Density and volume per atom computed for a set of crystals of two elements

Below are calculated density and volume per atom for 8 crystals of two elements. The method throughout is OLYP, and the code is GPAW 26.7.0. Keep in mind that the mean atomic mass is fixed by the formula and is not an output of the calculations.

<table>
<tr><th>crystal</th><th>structure</th><th>density (g/cm³)</th><th>mean atomic mass (u)</th><th>volume per atom (Å³)</th></tr>
<tr><td>SiC</td><td>P6_3mc</td><td>3.17</td><td>20.0</td><td>10.49</td></tr>
<tr><td>SiC</td><td>wurtzite</td><td>3.17</td><td>20.0</td><td>10.50</td></tr>
<tr><td>GaN</td><td>wurtzite</td><td>5.70</td><td>41.9</td><td>12.20</td></tr>
<tr><td>SnO2</td><td>rutile</td><td>6.63</td><td>50.2</td><td>12.59</td></tr>
<tr><td>GaP</td><td>wurtzite</td><td>3.87</td><td>50.3</td><td>21.61</td></tr>
<tr><td>GaAs</td><td>wurtzite</td><td>4.91</td><td>72.3</td><td>24.44</td></tr>
<tr><td>CdS</td><td>wurtzite</td><td>4.44</td><td>72.2</td><td>27.03</td></tr>
<tr><td>InAs</td><td>wurtzite</td><td>5.20</td><td>94.9</td><td>30.31</td></tr>
</table>

The volume per atom ranges from 10.49 Å³ for SiC (P6_3mc) up to 30.31 Å³ for InAs. On the whole, the mean atomic mass goes up as the volume per atom goes up. Expect some exceptions.

For CdS and GaAs the rule breaks down. The volume per atom is 27.03 Å³ for CdS and 24.44 Å³ for GaAs, while the mean atomic mass is 72.2 u for CdS and 72.3 u for GaAs, so the mean atomic mass of CdS is lower. Look at GaN 12.20 Å³, GaP 21.61 Å³, GaAs 24.44 Å³. One element is swapped for the next one down its group each time, and the volume per atom increases at every step.